With PBE+D3(BJ) in VASP, the mean nearest-neighbour distance, layer spacing and energy above the bulk were calculated for 11 sheets that contain selenium. The results are listed in the table.

| crystal | form | mean nearest-neighbour distance (Å) | layer spacing (Å) | energy above the bulk (J/m²) |
|---|---|---|---|---|
| SnSeS | 5 layers | 2.642 | 5.93 | 0.375 |
| GeSeS | 4 layers | 2.480 | 5.87 | 0.387 |
| Mn4TeSe3 | 2 layers | 2.391 | 5.90 | 0.520 |
| GaIn2Se2S | 2 layers | 2.531 | 8.15 | 0.303 |
| GeSnSe4 | 3 layers | 2.612 | 5.95 | 0.383 |
| VSnSe3S | 2 layers | 2.470 | 5.75 | 0.470 |
| Nb2PdSe3S3 | 2 layers | 2.460 | 5.94 | 0.547 |
| HfNbSe4 | 2 layers | 2.619 | 6.08 | 0.558 |
| Bi2Sb2Te4SeS | 3 layers | 2.937 | 9.81 | 0.510 |
| GaSe | 3 layers | 2.461 | 7.93 | 0.306 |
| ZrSeS | 5 layers | 2.600 | 5.89 | 0.463 |

At the top of the range in energy above the bulk stands HfNbSe4, with 0.558 J/m². At the bottom stands GaIn2Se2S, with 0.303 J/m². In this table, no clear relation is seen between layer spacing and energy above the bulk. A close pair in layer spacing is formed by SnSeS and Nb2PdSe3S3, with 5.93 Å and 5.94 Å. In energy above the bulk they are clearly apart: 0.375 J/m² and 0.547 J/m².